Here we turn to 10 crystals of space group Amm2. Their mean nearest-neighbour distance and density, as calculated with MACE-MPA-0+D3(BJ) in MACE, are listed in the table that follows. Only the mean atomic mass stands apart from the calculated values, because it is determined by the formula.

| crystal | mean atomic mass (u) | mean nearest-neighbour distance (Å) | density (g/cm³) |
|---|---|---|---|
| CsLaHf2O6 | 72 | 2.2080 | 8.383 |
| ZnSnO3 | 46 | 1.9865 | 4.569 |
| KLaHf2O6 | 63 | 2.1897 | 7.561 |
| ZnSiO3 | 28 | 1.7116 | 3.553 |
| ZnGeO3 | 37 | 1.8173 | 4.246 |
| Be3CdO4 | 25 | 1.6649 | 4.421 |
| CsScHf2O6 | 63 | 2.1137 | 7.317 |
| MgZn3O4 | 36 | 1.9543 | 4.686 |
| ZrHfSn2Pb4O12 | 76 | 2.1395 | 8.889 |
| BaTi2PbO6 | 54 | 2.0338 | 6.904 |

We can see a general tendency here: where the mean nearest-neighbour distance is larger, the mean atomic mass is mostly higher as well. The tendency does not hold for CsLaHf2O6 and ZrHfSn2Pb4O12. With a larger mean nearest-neighbour distance (2.2080 Å against 2.1395 Å), CsLaHf2O6 still has a lower mean atomic mass (72 u against 76 u). Of the crystals in the table, CsLaHf2O6 has the largest mean nearest-neighbour distance, 2.2080 Å, and Be3CdO4 the smallest, 1.6649 Å.